For 10 crystals that contain phosphorus, the minimum direct gap and density were calculated with VASP 6.6.1 at the PBEsol level. The results are given in the table. The mean atomic mass was determined from the formula of each crystal, not from the calculations.

| crystal | minimum direct gap (eV) | density (g/cm³) | mean atomic mass (u) |
|---|---|---|---|
| Zr7P4O8 (P-1) | 0.766 | 4.938 | 47 |
| Ba8P4H2O (I4/mmm) | 0.553 | 4.696 | 83 |
| AlGa4InAs2P4 (Cm) | 1.193 | 4.415 | 58 |
| MgSnSbP (I2_12_12_1) | 0.412 | 4.223 | 74 |
| BaPO3 (P2_1/c) | 5.189 | 4.144 | 43 |
| TaNb2PO10 (P4mm) | 0.456 | 3.996 | 40 |
| InPSe2S2 (C2) | 1.860 | 3.977 | 61 |
| Mg2GeSnP4 (I-4) | 1.482 | 3.234 | 45 |
| Ca3P4 (Fdd2) | 0.961 | 2.683 | 35 |
| Li9P2N (R-3m) | 1.402 | 1.177 | 12 |

The density ranges from 1.177 g/cm³ for Li9P2N to 4.938 g/cm³ for Zr7P4O8. A tendency is observed for the density to be higher where the mean atomic mass is higher.

A departure from this tendency is seen for MgSnSbP and Zr7P4O8. Although the mean atomic mass of MgSnSbP (74 u) is higher than that of Zr7P4O8 (47 u), its density is lower, at 4.223 g/cm³ against 4.938 g/cm³. For MgSnSbP, the mean atomic mass is higher than for Zr7P4O8, yet the density is lower. This follows from the larger volume per atom of MgSnSbP, with 29.1 Å³ against 15.8 Å³. Since density equals mean atomic mass divided by volume per atom, the heavier mass is more than compensated. A further exception is observed for InPSe2S2 and BaPO3: the mean atomic mass of InPSe2S2 is higher (61 u against 43 u), but its density is lower than that of BaPO3 (3.977 g/cm³ against 4.144 g/cm³). The lower density of InPSe2S2 compared with BaPO3 is obtained despite its heavier atoms. The reason is the volume per atom, which is 25.6 Å³ for InPSe2S2 and 17.3 Å³ for BaPO3. Density being mean atomic mass over volume per atom, the difference in volume decides the result. The mean density is 4.444 g/cm³ for the 4 crystals that contain oxygen and 3.285 g/cm³ for those that do not.

No conclusion on whether each of these crystals can be made is drawn from calculations of this kind. Some exist only on paper.